### Crystals of space group Pmm2: formation energy, density and maximum zone-centre phonon frequency without LO shift

We calculated the formation energy, density and maximum zone-centre phonon frequency without LO shift of 10 crystals of space group Pmm2. The method was PET-OMAD-S, and the program was UPET 0.3.1. Unlike the other columns, the mean atomic mass is not computed. It is fixed by the composition.

| crystal | formation energy (eV/atom) | density (g/cm³) | mean atomic mass (u) | max. phonon at Γ, no LO shift (cm⁻¹) |
|---|---|---|---|---|
| Mg6GaSb | -0.10 | 3.2 | 42 | 244.2 |
| Y2ScAlN4 | -1.56 | 4.5 | 38 | 652.8 |
| YScAl2N4 | -1.50 | 4.8 | 30 | 704.9 |
| Zr3Ti5Si8 | -0.61 | 4.9 | 46 | 394.6 |
| AlTlAsP | -0.12 | 5.6 | 84 | 396.7 |
| Al2In4As3N3 | -0.15 | 5.6 | 65 | 511.1 |
| GeSn2C | 0.58 | 6.2 | 81 | 622.2 |
| TaGe2Pb | 0.68 | 8.8 | 133 | 263.8 |
| Cu7Pd | -0.03 | 9.7 | 69 | 263.3 |
| TiTaNbRu3 | -0.41 | 11.5 | 104 | 290.0 |

Sorting by mean atomic mass roughly sorts the crystals by density as well. Where the mean atomic mass is higher, the density is usually higher. An example against the trend is Mg6GaSb. Its mean atomic mass of 42 u exceeds the 30 u of YScAl2N4. Its density of 3.2 g/cm³ is nonetheless lower than that of YScAl2N4, which is 4.8 g/cm³. Despite heavier atoms, Mg6GaSb is less dense than YScAl2N4. The larger volume per atom of Mg6GaSb is the cause. It amounts to 21.6 Å³, against 10.6 Å³ for YScAl2N4, and density is mean atomic mass over volume per atom. Of all crystals listed, TiTaNbRu3 has the highest density (11.5 g/cm³). Mg6GaSb has the lowest density (3.2 g/cm³).